**Computed density and elastic constant C44 for a set of crystals that contain gold**

Values of density and elastic constant C44 are given for 12 crystals that contain gold. They were obtained from SevenNet-l3i5 calculations run in SevenNet 0.13.0.

```
crystal     structure  density (g/cm³)  C44 (GPa)
Ta6AuPd          Pm-3             16.1      20.82
Ta6AgAu          Pm-3             15.9      20.24
InCoAu2          P3m1             13.7      15.57
InCuAu2          P3m1             13.2      19.81
Hf3Zn2Au        P-3m1             12.7      17.53
GaNiCuAu        F-43m             11.6      36.79
LiAu3O2          R-3m             10.7       7.60
CdAuSn2         P-6m2              8.9       8.40
NaAuO          P4/mmm              8.1      16.12
In2AuSb3        P-3m1              7.8       4.26
CaLiAlAu        F-43m              5.9      15.15
Rb3K3Au2O2      P-4m2              4.1       7.93
```

Ta6AuPd has the highest density in the table, 16.1 g/cm³. The lowest is that of Rb3K3Au2O2, 4.1 g/cm³. A higher density mostly goes with a higher elastic constant C44 in these crystals. Counter to this, InCoAu2 combines a higher density than GaNiCuAu (13.7 g/cm³ against 11.6 g/cm³) with a lower elastic constant C44 (15.57 GPa against 36.79 GPa). LiAu3O2 and CaLiAlAu also depart from the tendency. LiAu3O2 has the higher density (10.7 g/cm³ against 5.9 g/cm³), but its elastic constant C44, 7.60 GPa, is lower than that of CaLiAlAu, 15.15 GPa. Crystals that contain oxygen (3 in the table) average 7.6 g/cm³ in density, against 11.8 g/cm³ for the others.

Whether each of these crystals can actually be made is not determined by such calculations, and some are known only on paper.